Each row of the table belongs to one of 8 films with (100) faces that contain silicon and gives work function and density of states near the Fermi level, calculated with PBEsol in VASP 6.6.1. All structures come from an earlier relaxation with PBE, a different method.

| crystal | crystal structure | film | work function (eV) | DOS within 0.2 eV of the Fermi level (states/eV per atom) |
|---|---|---|---|---|
| SiSn(100) | Pmma | 8.6 Å, H-capped | 4.10 | 0.0 |
| Si2Ge2SnC(100) | Imm2 | 5.8 Å | 4.79 | 0.3 |
| ZrNiSi2(100) | Pmn2_1 | 7.7 Å | 4.10 | 0.4 |
| TiNbSi2Ge2(100) | C2 | 4.3 Å | 4.51 | 0.5 |
| HfTiSi2(100) | – | 7 Å, Hf at the surface | 3.76 | 0.6 |
| HfCoNiSi2(100) | I-4m2 | 3.7 Å | 4.49 | 0.6 |
| PdPtSi2(100) | Pmn2_1 | 3.6 Å | 4.94 | 0.7 |
| LaIr2Si2(100) | I4/mmm | 4.1 Å | 4.15 | 0.7 |

Comparing the work function with the density of states near the Fermi level row by row gives no clear pattern. Of the crystals in the table, PdPtSi2(100) has the largest work function, 4.94 eV, and HfTiSi2(100) the smallest work function, 3.76 eV.